Calculated mean nearest-neighbour distance and surface energy for films that contain cadmium

The table below gives the mean nearest-neighbour distance and surface energy of 11 films that contain cadmium, as calculated with PET-OMAD-S in UPET 0.3.1.

| crystal | crystal structure | film | mean nearest-neighbour distance (Å) | surface energy (J/m²) |
|---|---|---|---|---|
| Cd2Pb3Te5(100) | C2/m | 19.2 Å | 2.9650 | 0.36 |
| SrZnCdAs2(11-20) | P3m1 | 8.6 Å | 2.6456 | 0.61 |
| ZnCdTe2(110) | I-42d | 8.9 Å | 2.6432 | 0.28 |
| CdS(11-20) | NiAs type | 11.5 Å | 2.6077 | 0.41 |
| Zn4CdTe5(11-20) | R3m | 4.3 Å | 2.5835 | 0.25 |
| MgCd3Te2S2(11-20) | R3m | 8.7 Å | 2.5657 | 0.27 |
| CdSnAsP(11-20) | R3m | 8.5 Å | 2.5472 | 0.42 |
| Cd3SeS2(100) | Imm2 | 8.4 Å | 2.4917 | 0.38 |
| Cd4HgS5(100) | I-4m2 | 8.4 Å | 2.4698 | 0.37 |
| Zn4CdSe5(11-20) | R3m | 8.1 Å | 2.4148 | 0.35 |
| CdSnO3(11-20) | R-3 | 5.5 Å | 2.0533 | 1.08 |

The surface energy is highest for CdSnO3(11-20) (1.08 J/m²) and lowest for Zn4CdTe5(11-20) (0.25 J/m²). No clear relation between the mean nearest-neighbour distance and the surface energy can be seen in this table. For the 4 crystals that contain tellurium, the mean surface energy is 0.29 J/m². For the remaining ones, it is 0.52 J/m².